**Calculated maximum atomic orbital moment, maximum atomic spin moment and band gap of crystals of space group Cmcm**

Using PBEsol+SOC as implemented in VASP, we obtain the maximum atomic orbital moment, maximum atomic spin moment and band gap of 6 crystals of space group Cmcm, shown in the table. A relaxation with PBEsol provides the crystal structures used here. Only the mean atomic mass derives from the formula itself, not from the calculations.

| crystal | max. orbital moment of an atom (μB) | mean atomic mass (u) | max. spin moment of an atom (μB) | band gap (eV) |
|---|---|---|---|---|
| NiCN2 | 0.081 | 24.68 | 0.99 | 0.2 |
| FeCN2 | 0.066 | 23.97 | 3.15 | 0.0 |
| VZnO3 | 0.024 | 32.86 | 0.99 | 0.7 |
| MgVO3 | 0.023 | 24.65 | 0.99 | 0.9 |
| GdYCuO4 | 0.018 | 53.39 | 6.73 | 0.0 |
| MnB | 0.013 | 32.87 | 1.71 | 0.0 |

The maximum atomic spin moment mostly decreases as the band gap increases: a larger band gap usually comes with a smaller maximum atomic spin moment.